Change in volume per atom and substitution energy for a set of point defects in crystals that contain tellurium

For 9 point defects in crystals that contain tellurium, the change in volume per atom and substitution energy given here were calculated with LDA, using SIESTA.

```
crystal     crystal structure                      defect  change in volume (%)  substitution energy (eV)
CdCu2SnTe4              I-42m  Mg-doped, cell of 32 atoms                 2.478                      -1.3
Mo2Te3S                  P3m1  Sb-doped, cell of 24 atoms                 2.217                       2.0
ZnTe              zinc blende  Zr-doped, cell of 32 atoms                 2.148                       1.2
AlAgTe2                  R-3m  Bi-doped, cell of 28 atoms                 0.458                       1.1
GeSb2Te4                  R3m  Bi-doped, cell of 28 atoms                -0.223                       0.2
W2Te3Se                  P3m1   I-doped, cell of 24 atoms                -0.239                       0.4
Sb4Te5S                    P1  Cl-doped, cell of 30 atoms                -0.459                      -0.6
CdHgTeS                   R3m  Ag-doped, cell of 28 atoms                -1.094                       1.2
HgTe              zinc blende   P-doped, cell of 32 atoms                -2.478                       0.8
```

For the crystals listed, the change in volume per atom and the substitution energy appear to be unrelated in any clear way. The substitution energy ranges from -1.3 eV for Mg-doped CdCu2SnTe4 to 2.0 eV for Sb-doped Mo2Te3S. These are neutral defects, and the energies assume that atoms are exchanged with the pure elements.